Using the unnamed code at the PBEsol level, we calculated the density, volume per atom, net spin moment per atom and formation energy of 16 crystals that contain iron. The table summarizes the results.

| crystal | density (g/cm³) | volume per atom (Å³) | net moment per atom (μB) | formation energy (eV/atom) |
|---|---|---|---|---|
| NaFeBr4 (P4/mmm) | 3.318 | 33.236 | 0.000 | -0.73 |
| LiFeS2 (C2/m) | 3.771 | 13.971 | 0.000 | -0.76 |
| FeF2 (P4_2/mnm) | 4.386 | 11.842 | 0.000 | -1.82 |
| TiVMnFeO6 (R3) | 5.077 | 9.995 | 0.800 | -2.14 |
| Sr3Fe2O5 (Immm) | 5.616 | 13.440 | 0.499 | -2.18 |
| Fe4O5 (Cmcm) | 6.046 | 9.258 | 1.555 | -1.07 |
| Fe2SiSn (P-6m2) | 7.380 | 14.540 | 0.552 | -0.21 |
| NaFe4Sb12 (Im-3) | 7.590 | 21.973 | 0.174 | -0.12 |
| Fe5B2 (C2/c) | 7.728 | 9.235 | 1.310 | -0.27 |
| Fe5Pd (P-3m1) | 8.777 | 12.160 | 2.224 | 0.22 |
| BiFeO3 (R3m) | 8.909 | 11.662 | 0.615 | -1.20 |
| FeCoTe2 (Imm2) | 8.980 | 17.104 | 0.382 | -0.05 |
| MnFe3Ni12 (P4/mmm) | 9.014 | 10.670 | 1.204 | -0.09 |
| ZnFe2Pd (P4/mmm) | 9.166 | 12.839 | 0.000 | 0.18 |
| MnFeNi5Pd (Immm) | 9.335 | 11.355 | 1.206 | -0.06 |
| MnFe2Pd8Pt (Pmm2) | 11.872 | 14.139 | 1.107 | -0.14 |

In most cases, the formation energy is higher where the density is higher. The trend does not hold for MnFe2Pd8Pt and Fe5Pd. Although the density of MnFe2Pd8Pt is higher (11.872 g/cm³ versus 8.777 g/cm³), its formation energy, -0.14 eV/atom, is lower than that of Fe5Pd, 0.22 eV/atom. Another counterexample involves Sr3Fe2O5 and NaFeBr4. Although Sr3Fe2O5 has the higher density of the two (5.616 g/cm³ against 3.318 g/cm³), its formation energy of -2.18 eV/atom is lower than the value of -0.73 eV/atom for NaFeBr4. A nearly equal density does not imply a similar formation energy: BiFeO3 and FeCoTe2 show 8.909 g/cm³ and 8.980 g/cm³, but -1.20 eV/atom and -0.05 eV/atom. Averaged over the 4 crystals that contain palladium, the density is 9.787 g/cm³. The remaining crystals average 6.485 g/cm³. At the extremes of density lie MnFe2Pd8Pt, with 11.872 g/cm³, and NaFeBr4, with 3.318 g/cm³. Whether each of these crystals can actually be made is not addressed by such calculations. Some are known only as hypothetical structures.